The table lists net spin moment per atom, Fermi velocity and mean nearest-neighbour distance for 11 crystals that contain vanadium. All values were calculated with PBE in GPAW.

```
crystal,structure,net moment per atom (μB),mean Fermi velocity (×10⁵ m/s),mean nearest-neighbour distance (Å)
VWSb2,P-6m2,0.13,2.7,2.7154
VCo2Pb,Heusler,0.75,1.5,2.6519
VNi2Sn,Heusler,0.16,1.9,2.6181
VCo2Ge,Heusler,0.75,1.9,2.5024
VFe,CsCl type,0.40,2.9,2.5021
VCoCu,I4mm,0.32,1.2,2.4753
VFe2Si,Heusler,0.20,1.6,2.4412
VNiP,half-Heusler,0.61,1.7,2.3630
VSnPbC,P3m1,0.43,2.5,2.2388
VC,WC type,0.35,2.8,2.1195
VClF2,P4/mmm,0.50,1.7,2.0557
```

No clear pattern links the Fermi velocity to the net spin moment per atom in this set. The mean net spin moment per atom is 0.61 μB among the 3 crystals that contain cobalt. It is 0.35 μB among the others.